Density of states near the Fermi level, density and mean nearest-neighbour distance in crystals of space group Cmm2

This entry collects density of states near the Fermi level, density and mean nearest-neighbour distance for 7 crystals of space group Cmm2. None of the values is measured: I calculated all of them in VASP 6.6.1 with PBEsol.

\begin{tabular}{lrrr}
\hline
crystal & DOS within 0.2 eV of the Fermi level (states/eV per atom) & density (g/cm³) & mean nearest-neighbour distance (Å) \\
\hline
TaW2Mo & 0.388 & 16.699 & 2.718 \\
Pd5Pt3 & 1.955 & 15.802 & 2.743 \\
WMo & 0.548 & 14.950 & 2.714 \\
AlW & 0.499 & 11.380 & 2.669 \\
Mg3Sb2As2P2 & 0.253 & 3.680 & 2.647 \\
Ta2W3Mo & 0.499 & 17.219 & 2.724 \\
Ti2NbMoC4 & 0.781 & 6.448 & 2.171 \\
\hline
\end{tabular}

I find the largest mean nearest-neighbour distance for Pd5Pt3 and the smallest for Ti2NbMoC4, at 2.743 Å and 2.171 Å respectively. I see a general tendency for the density to be higher in crystals whose mean nearest-neighbour distance is larger. The tendency does not hold for Pd5Pt3 and TaW2Mo: with 2.743 Å the mean nearest-neighbour distance of Pd5Pt3 is larger than the 2.718 Å of TaW2Mo, while the density of Pd5Pt3, 15.802 g/cm³, is lower than that of TaW2Mo, 16.699 g/cm³. Compare AlW and Mg3Sb2As2P2: similar mean nearest-neighbour distance, 2.669 Å and 2.647 Å, but distinctly different density, 11.380 g/cm³ and 3.680 g/cm³.